This section reports calculated values of the degree of spin polarisation near the Fermi level and mean nearest-neighbour distance for 7 crystals that contain nitrogen. All calculations were carried out in VASP at the PBEsol level.

| crystal | degree of spin polarisation (%) | mean nearest-neighbour distance (Å) |
|---|---|---|
| Co3InN (Pm-3m) | 25.9 | 2.053 |
| Mn4Co4CN (P4/mmm) | 26.5 | 1.999 |
| Fe3NiN (Pm-3m) | 34.7 | 2.010 |
| Mn3InN (Pm-3m) | 44.0 | 2.071 |
| CrMoCN (P3m1) | 49.3 | 2.066 |
| ScAlFe4N2 (P-6m2) | 56.2 | 2.103 |
| Mg2VBiN4 (I-4m2) | 62.4 | 2.151 |

Among the entries, Mg2VBiN4 has the highest degree of spin polarisation near the Fermi level, at 62.4 %, and Co3InN has the lowest degree of spin polarisation near the Fermi level, at 25.9 %. As a rule, though not without exceptions, a higher degree of spin polarisation near the Fermi level is accompanied by a larger mean nearest-neighbour distance. A counterexample is provided by Mn4Co4CN and Co3InN. The former has the higher degree of spin polarisation near the Fermi level, 26.5 % as opposed to 25.9 %, but the smaller mean nearest-neighbour distance, 1.999 Å as opposed to 2.053 Å.